The table below lists the change in volume per atom and density of states near the Fermi level of 7 point defects in crystals that contain molybdenum, all calculated at the r2SCAN level with the unnamed plane-wave code.

| crystal | crystal structure | defect | change in volume (%) | DOS within 0.4 eV of the Fermi level (states/eV per atom) |
|---|---|---|---|---|
| MoN | P6_3/mmc | 25% Na | 4.310 | 0.178 |
| WMoSi4C6 | P3m1 | Bi-doped, cell of 48 atoms | 2.451 | 0.318 |
| W2MoN3 | P3m1 | Sb-doped, cell of 48 atoms | 1.800 | 0.549 |
| AlMoB | Cmcm | N-doped, cell of 30 atoms | 1.388 | 0.236 |
| MoP | WC type | Au-doped, cell of 36 atoms | 1.272 | 0.360 |
| NbMoN2 | P-6m2 | Ta-doped, cell of 32 atoms | -0.028 | 0.400 |
| Ta5W4Mo | P4/mmm | Mn-doped, cell of 40 atoms | -0.975 | 0.674 |

In most cases, the crystal with the higher density of states near the Fermi level of a given pair is the one with the smaller change in volume per atom. The tendency does not hold for Sb-doped W2MoN3 and Au-doped MoP. Although the density of states near the Fermi level of Sb-doped W2MoN3 is higher (0.549 states/eV per atom as against 0.360 states/eV per atom), its change in volume per atom of 1.800 % is larger than the 1.272 % of Au-doped MoP. No crystal in the table exceeds Mn-doped Ta5W4Mo in density of states near the Fermi level (0.674 states/eV per atom), and none falls below MoN with 25% Na (0.178 states/eV per atom).